# Calculated density of states near the Fermi level and Fermi velocity, crystals that contain platinum

We calculate density of states near the Fermi level and Fermi velocity for 10 crystals that contain platinum with WC, running GPAW 26.7.0, and list the results below. The structures come from an earlier relaxation with PBE, a different method from the one used here. Unlike the other columns, the mean atomic mass is read off the formula rather than computed.

```
crystal	structure	DOS within 0.2 eV of the Fermi level (states/eV per atom)	mean Fermi velocity (×10⁵ m/s)	mean atomic mass (u)
PdPt	P4/mmm	1.918	3.2	150.75
FeCoNiPt	Pmmm	0.709	3.3	92.14
AlAgPtIr	P4mm	0.668	4.6	130.54
NiPtSi	half-Heusler	0.632	6.5	93.95
AlNiCuPt	F-43m	0.502	6.4	86.08
AlNiAgPt	P4mm	0.455	5.2	97.16
GaInPt	half-Heusler	0.413	10.1	126.54
In2Pt	antifluorite	0.395	11.0	141.57
NiPtSiGe	P4mm	0.284	5.9	88.62
Al2PtIr	P4/mmm	0.239	8.6	110.32
```

In2Pt has the highest Fermi velocity in the table, at 11.0 ×10⁵ m/s, and PdPt the lowest, at 3.2 ×10⁵ m/s. We see a general tendency for a higher density of states near the Fermi level to go with a lower Fermi velocity.

Compare NiPtSi with AlNiAgPt: the density of states near the Fermi level of NiPtSi is higher (0.632 states/eV per atom against 0.455 states/eV per atom), and still its Fermi velocity is higher, at 6.5 ×10⁵ m/s against 5.2 ×10⁵ m/s. One more counterexample comes from GaInPt and NiPtSiGe. For density of states near the Fermi level, we get 0.413 states/eV per atom for GaInPt and 0.284 states/eV per atom for NiPtSiGe. For Fermi velocity, we get 10.1 ×10⁵ m/s for GaInPt and 5.9 ×10⁵ m/s for NiPtSiGe. So GaInPt has the higher density of states near the Fermi level but the higher Fermi velocity.